## A survey of band gaps in crystals that contain tellurium

For 9 crystals that contain tellurium we collect here the band gaps, obtained from calculations with AK13 in VASP 6.6.1. The crystal structures had been relaxed beforehand with r2SCAN. Unlike the other columns, the mean atomic mass is not calculated but read off from the formula.

```
crystal         structure  band gap (eV)  mean atomic mass (u)
InTe                 Immm           0.00                121.21
CdTe          zinc blende           1.85                120.00
NbCu3Te4            I-42m           0.00                 99.24
ZnTe               P6_3mc           2.28                 96.49
CdCu2SiTe3Se           Cm           0.98                 91.17
ZnAlSbTe              R3m           2.14                 85.43
Pb2TeO5              C2/m           2.35                 77.75
Pb4TeSO10              Cm           2.37                 71.78
Al2TeSe4             I4/m           2.10                 71.06
```

The mean atomic mass and the band gap broadly run against each other: where the mean atomic mass is higher, the band gap is usually smaller. The tendency breaks down for ZnTe and Al2TeSe4: ZnTe has the higher mean atomic mass of the two (96.49 u against 71.06 u), yet its band gap (2.28 eV) is larger than that of Al2TeSe4 (2.10 eV).